**Lattice parameter a, bulk modulus and Young's modulus: values for crystals of space group Pm-3m that contain fluorine**

Listed here are 16 crystals of space group Pm-3m that contain fluorine with their lattice parameter a, bulk modulus and Young's modulus. The values were calculated with PET-OMAD-S, using UPET 0.3.1.

\begin{tabular}{lrrr}
\hline
crystal & a (Å) & bulk modulus (GPa) & Young's modulus (GPa) \\
\hline
K4HF3 & 5.356 & 25.97 & 39.4 \\
Ca3CdF8 & 5.413 & 92.58 & 100.1 \\
SrCa3F8 & 5.506 & 82.96 & 105.9 \\
CsK3F4 & 5.534 & 28.07 & 36.5 \\
Rb3KF4 & 5.551 & 29.88 & 38.7 \\
BaCd3F8 & 5.584 & 92.45 & 55.5 \\
CsRb3F4 & 5.713 & 26.72 & 34.7 \\
Cs3LiF4 & 5.755 & 25.82 & 32.7 \\
K4BrF3 & 5.808 & 21.51 & 32.2 \\
Cs3KF4 & 5.833 & 24.47 & 30.4 \\
BaSr3F8 & 5.861 & 66.72 & 80.3 \\
Cs3RbF4 & 5.877 & 24.29 & 30.3 \\
Ba3SrF8 & 6.059 & 58.65 & 63.5 \\
Rb4BrF3 & 6.113 & 22.72 & 29.2 \\
Cs4ClF3 & 6.294 & 22.23 & 25.0 \\
Rb4IF3 & 6.378 & 15.71 & 24.2 \\
\hline
\end{tabular}

There is a general tendency for the Young's modulus to be higher in crystals with a higher bulk modulus. One exception is CsK3F4: its bulk modulus of 28.07 GPa is higher than the 25.97 GPa of K4HF3, but its Young's modulus, 36.5 GPa, is lower than that of K4HF3, 39.4 GPa.

Although the bulk modulus of Ca3CdF8 (92.58 GPa) is close to that of BaCd3F8 (92.45 GPa), the Young's modulus is 100.1 GPa for the one and 55.5 GPa for the other. No crystal in the table exceeds the bulk modulus of Ca3CdF8, which is 92.58 GPa, and none falls below that of Rb4IF3, which is 15.71 GPa.